**Crystals of space group R3m that contain germanium compared by band gap, minimum optical phonon frequency and maximum zone-centre phonon frequency without LO shift**

This section collects band gap, minimum optical phonon frequency and maximum zone-centre phonon frequency without LO shift for 6 crystals of space group R3m that contain germanium. The values are results of PBEsol calculations carried out with VASP.

```
crystal   band gap (eV)  min. optical phonon at Γ (cm⁻¹)  max. phonon at Γ, no LO shift (cm⁻¹)
Si9Ge             0.420                               67                                   503
GeSn3Se4          0.000                               44                                   147
Ge3SnTe4          0.000                               41                                   132
CuGeAsTe          0.000                               45                                   244
Hf2GeN4           0.387                              -72                                   828
Si6GeSn           0.177                               81                                   473
```

The maximum zone-centre phonon frequency without LO shift and the band gap tend to rise together: a higher maximum zone-centre phonon frequency without LO shift usually comes with a larger band gap. Not every pair follows the rule. For Hf2GeN4 the maximum zone-centre phonon frequency without LO shift is 828 cm⁻¹ and for Si9Ge it is 503 cm⁻¹, yet the band gap of Hf2GeN4 (0.387 eV) is smaller than that of Si9Ge (0.420 eV). The 3 crystals that contain tin have a mean band gap of 0.059 eV, the others one of 0.269 eV. It is common for PBEsol to give band gaps that are smaller than those measured. When reading the phonon table, treat each negative frequency as an imaginary one. A structure with an imaginary frequency is not stable in this form.